# Calculated mean nearest-neighbour distance and formation energy for crystals that contain vanadium

The table below gives the mean nearest-neighbour distance and formation energy for 8 crystals that contain vanadium. All numbers come from PET-OMat-S calculations run in UPET.

| crystal | mean nearest-neighbour distance (Å) | formation energy (eV/atom) |
|---|---|---|
| V6PN2 (P-31c) | 2.04 | -0.70 |
| V3Sb (Pm-3n) | 2.54 | -0.20 |
| Zr2Ta2VN5 (P-6m2) | 2.21 | -1.25 |
| VMoGe4 (P2_1/m) | 2.59 | -0.13 |
| Sc2NbVGa4Sb4 (C222) | 2.80 | -0.23 |
| HfVSi2 (Pmn2_1) | 2.50 | -0.59 |
| VAl2Fe4W (P4/mmm) | 2.50 | -0.34 |
| VRh (CsCl type) | 2.63 | -0.17 |

The formation energy ranges from -1.25 eV/atom for Zr2Ta2VN5 to -0.13 eV/atom for VMoGe4. Most crystals with a larger mean nearest-neighbour distance also show a higher formation energy. This does not have to hold for every pair. One exception can be seen when Sc2NbVGa4Sb4 is compared with VMoGe4. Sc2NbVGa4Sb4 has the larger mean nearest-neighbour distance, 2.80 Å against 2.59 Å. But its formation energy is lower, -0.23 eV/atom against -0.13 eV/atom. Not every crystal here has been made. Some exist only on paper. The calculations do not tell us which ones can be made.